## Computed values of elastic constant C11 and density of states near the Fermi level, crystals that contain copper

The table below lists 7 crystals that contain copper with their elastic constant C11 and density of states near the Fermi level. All values were calculated with PBE in VASP 6.6.1.

| crystal | structure | C11 (GPa) | DOS within 0.2 eV of the Fermi level (states/eV per atom) |
|---|---|---|---|
| InCu3O2 | R-3m | 64.68 | 0.1 |
| InCu3 | Cu3Au type | 131.39 | 0.3 |
| AlInCu | half-Heusler | 113.36 | 0.3 |
| ZrCu2Hg | Heusler | 156.53 | 0.3 |
| MgCu2N2 | P-3m1 | 208.96 | 0.7 |
| CuRu3 | P-6m2 | 483.11 | 0.8 |
| Zr4CuHg | P4/mmm | 154.49 | 0.9 |

Crystals with a higher density of states near the Fermi level mostly have a higher elastic constant C11 as well. Zr4CuHg and MgCu2N2 go against this tendency. With a density of states near the Fermi level of 0.9 states/eV per atom, Zr4CuHg is above MgCu2N2 (0.7 states/eV per atom), while the elastic constant C11 of Zr4CuHg, 154.49 GPa, is lower than that of MgCu2N2, 208.96 GPa. The highest elastic constant C11 in the table belongs to CuRu3, with 483.11 GPa, and the lowest to InCu3O2, with 64.68 GPa.